Crystals of three elements: maximum zone-centre phonon frequency without LO shift, shear modulus and elastic constant C33

Below are maximum zone-centre phonon frequency without LO shift, shear modulus and elastic constant C33 for 10 crystals of three elements. The values were computed with PET-OMAD-S, using UPET.

```
crystal   structure  max. phonon at Γ, no LO shift (cm⁻¹)  shear modulus (GPa)  C33 (GPa)
GaInO3     P6_3/mmc                                643.16                   76        270
Hf3NbN4        R-3m                                569.41                  154        398
Y2InN3       I4/mmm                                556.04                  104        294
YInN2          P3m1                                534.04                   35        114
YNi2Si2      I4/mmm                                381.54                   68        217
CdSiAs2       I-42d                                378.22                   31         86
MgHgSe2         R3m                                266.28                   13         68
GaIn3Sb4       P3m1                                196.98                   20         85
AuPd2Te6      P-31m                                176.32                   30         87
Lu2ScIn9      P-3m1                                168.58                   23         99
```

The table shows a tendency toward a higher elastic constant C33 in crystals with a higher shear modulus. The tendency does not hold for CdSiAs2 and Lu2ScIn9. Although the shear modulus of CdSiAs2 (31 GPa) is higher than that of Lu2ScIn9 (23 GPa), its elastic constant C33 (86 GPa) is lower than that of Lu2ScIn9 (99 GPa). Crystals that contain nitrogen (3 of them) average 269 GPa in elastic constant C33. The remaining crystals average 130 GPa.